### Calculated bulk modulus, formation energy and lattice parameter c of crystals of space group C2/m that contain platinum

The following table contains calculated bulk modulus, formation energy and lattice parameter c for 11 crystals of space group C2/m that contain platinum. The calculations used PET-MAD-S 1.6 as implemented in UPET.

| crystal | bulk modulus (GPa) | formation energy (eV/atom) | c (Å) |
|---|---|---|---|
| MgPtSe2 | 69 | -0.805 | 5.7746 |
| Li2Pd2PtSN8 | 126 | 0.780 | 5.7823 |
| Li2PdPt2SN8 | 135 | 0.711 | 5.9690 |
| Cs2PdPt2S4 | 27 | -0.925 | 6.2520 |
| Ag2Pt3 | 151 | 0.047 | 6.3024 |
| Hf4CdPt | 120 | -0.404 | 6.6680 |
| PdPt4 | 204 | -0.033 | 6.8351 |
| ZnPtSe2 | 54 | -0.397 | 6.9536 |
| HfTiPt2S8 | 43 | -0.989 | 7.1164 |
| Zr2PtSnS8 | 44 | -1.099 | 7.2770 |
| CuAu2Pt3 | 188 | -0.045 | 7.6984 |

In general, the bulk modulus is higher where the formation energy is higher. Li2Pd2PtSN8 departs from this tendency: its formation energy is higher than that of PdPt4 (0.780 eV/atom against -0.033 eV/atom), yet its bulk modulus is lower (126 GPa against 204 GPa). Li2PdPt2SN8 and CuAu2Pt3 also run counter to the tendency. Although Li2PdPt2SN8 has the higher formation energy, at 0.711 eV/atom compared with -0.045 eV/atom, its bulk modulus of 135 GPa is lower than the 188 GPa of CuAu2Pt3. The bulk modulus ranges from 27 GPa for Cs2PdPt2S4 to 204 GPa for PdPt4.